### Crystals of space group Cm that contain lead and their calculated band gap and density

Here are 11 crystals of space group Cm that contain lead with their band gap and density. Every value comes from a PBE calculation in VASP 6.6.1.

| crystal | band gap (eV) | density (g/cm³) |
|---|---|---|
| Pb4AsTe2Br | 0.3 | 7.614 |
| ZnCdSnPb2Se5 | 0.4 | 6.793 |
| Mg3SnPb2Se3S3 | 0.7 | 5.492 |
| Si5GePb2 | 0.0 | 5.143 |
| Sr2Pb2Bi2AsCl3 | 0.2 | 6.034 |
| Cd2Pb8Te5S5 | 0.8 | 7.129 |
| Si2Pb | 0.0 | 5.507 |
| BaPbBiSbS6 | 0.0 | 5.320 |
| Si10GePb | 0.0 | 3.514 |
| SnPbTeSe | 0.3 | 7.021 |
| Hf2TiPb3O9 | 2.8 | 9.264 |

Crystals with a larger band gap tend to have a higher density as well, though not in every case. Take Mg3SnPb2Se3S3 and Pb4AsTe2Br: the band gap is larger for Mg3SnPb2Se3S3 (0.7 eV against 0.3 eV), but the density is lower (5.492 g/cm³ against 7.614 g/cm³). The highest density belongs to Hf2TiPb3O9, at 9.264 g/cm³, and the lowest density to Si10GePb, at 3.514 g/cm³.